**Density of states near the Fermi level and defect formation energy of silicon vacancies**

The table we put together listed the density of states near the Fermi level and defect formation energy of 8 silicon vacancies, all calculated with PBEsol in VASP.

| crystal | crystal structure | defect | DOS within 0.4 eV of the Fermi level (states/eV per atom) | defect formation energy (eV) |
|---|---|---|---|---|
| Si4Ge3Sn | P3m1 | Si vacancy (site 4 of 4), cell of 31 atoms | 0.18 | 2.32 |
| Si5Ge6C | P3m1 | Si vacancy (site 5 of 5), cell of 35 atoms | 0.21 | 2.81 |
| Si4GeC | P3m1 | Si vacancy (site 2 of 4), cell of 23 atoms | 0.22 | 3.05 |
| ZrCuSiAs | P4/nmm | Si vacancy, cell of 31 atoms | 0.22 | 2.14 |
| TaSi4C5 | P3m1 | Si vacancy (site 1 of 4), cell of 39 atoms | 0.25 | 6.75 |
| CdSiAs2 | R3m | Si vacancy, cell of 27 atoms | 0.27 | −0.29 |
| HfTiSi4 | P2_1/m | Si vacancy (site 2 of 4), cell of 23 atoms | 0.31 | 1.74 |
| Pt8Si3Ge | P2/m | Si vacancy (site 1 of 2), cell of 23 atoms | 0.32 | 3.04 |

The Si vacancy in Pt8Si3Ge stood out with the highest density of states near the Fermi level of the set, 0.32 states/eV per atom, and the Si vacancy in Si4Ge3Sn with the lowest density of states near the Fermi level, 0.18 states/eV per atom. Between density of states near the Fermi level and defect formation energy we found no clear relation in this table.

All defects were taken as neutral, with energies referred to atoms exchanged with the pure elements.